Crystals that contain selenium and their calculated refractive index, static permittivity and birefringence

For 17 crystals that contain selenium, the table gives the refractive index, static permittivity and birefringence. These are calculated values, obtained with r2SCAN in the unnamed plane-wave code.

\begin{tabular}{lrrr}
\hline
crystal & long-wavelength refractive index & static relative permittivity & birefringence, extraordinary less ordinary index \\
\hline
LiTaCu2Se4 (P-42m) & 2.27 & 6 & -0.396 \\
Mg2SeS (I-42d) & 2.00 & 7 & 0.001 \\
Be4SeS3 (P-43m) & 2.26 & 7 & 0.000 \\
BeSe (zinc blende) & 2.36 & 7 & 0.000 \\
MgAlGaSe4 (I-4) & 2.31 & 8 & 0.058 \\
LiInSe2 (I-42d) & 2.31 & 8 & 0.076 \\
LiAl3As2Se2 (P-4m2) & 2.47 & 8 & -0.152 \\
Al2CdSe4 (I-4) & 2.35 & 8 & -0.022 \\
AlAgSiSe4 (I-4) & 2.49 & 9 & -0.047 \\
Zn2SeS (I-42d) & 2.43 & 9 & 0.002 \\
GeSe2 (I-42d) & 2.55 & 9 & 0.066 \\
CaSe (rock salt) & 2.25 & 11 & 0.000 \\
BaSe (rock salt) & 2.18 & 12 & 0.000 \\
Mg6Se5S (P-62m) & 2.38 & 15 & -0.003 \\
MgSe (NiAs type) & 2.41 & 15 & -0.003 \\
La2HSeSF (P3m1) & 2.49 & 17 & -0.005 \\
MgSe (rock salt) & 2.40 & 17 & 0.000 \\
\hline
\end{tabular}

For these crystals, the refractive index does not rise or fall in any regular way with the birefringence. Averaged over the 3 crystals that contain lithium, the birefringence is -0.157, compared with 0.003 for the remaining crystals. The birefringence ranges from -0.396 for LiTaCu2Se4 up to 0.076 for LiInSe2.